# Results table: longitudinal speed of sound, density and mean nearest-neighbour distance of crystals of space group P-6m2 that contain titanium

Calculated with PET-OMAD-S in UPET, the longitudinal speed of sound, density and mean nearest-neighbour distance of 15 crystals of space group P-6m2 that contain titanium are collected in the table below.

```
crystal    longitudinal speed of sound (km/s)  density (g/cm³)  mean nearest-neighbour distance (Å)
Zr2HfTiN4                                 7.1            8.744                               2.2114
HfTi2NbN4                                 7.2            8.696                               2.1475
HfTiN2                                    6.6           10.210                               2.1664
TiTaN2                                    7.0           10.577                               2.1678
ScTi7                                     5.7            4.546                               2.8573
TiWSi2                                    5.8            8.179                               2.5712
ZrTiC2                                    8.4            6.014                               1.9859
TiRuWC                                    5.8           11.518                               2.2440
TiMo3N4                                   8.4            8.380                               2.1252
TiNb2N3                                   8.3            7.417                               2.1808
ZrTiGe2                                   5.6            6.418                               2.6167
HfTi7S8                                   7.2            5.459                               2.4539
TiTaAg2                                   4.2           11.029                               2.8014
Ti3MoN4                                   9.2            6.469                               2.1175
TiNbAlC                                   7.3            5.361                               2.3037
```

Longitudinal speed of sound ranges from 4.2 km/s for TiTaAg2 up to 9.2 km/s for Ti3MoN4. Mean nearest-neighbour distance and longitudinal speed of sound tend to move in opposite directions here, with some exceptions. Against the tendency, TiNbAlC shows a larger mean nearest-neighbour distance than HfTiN2 (2.3037 Å vs. 2.1664 Å), while its longitudinal speed of sound is higher (7.3 km/s vs. 6.6 km/s). Mean longitudinal speed of sound: 7.7 km/s for the 7 crystals that contain nitrogen, 6.2 km/s for all others.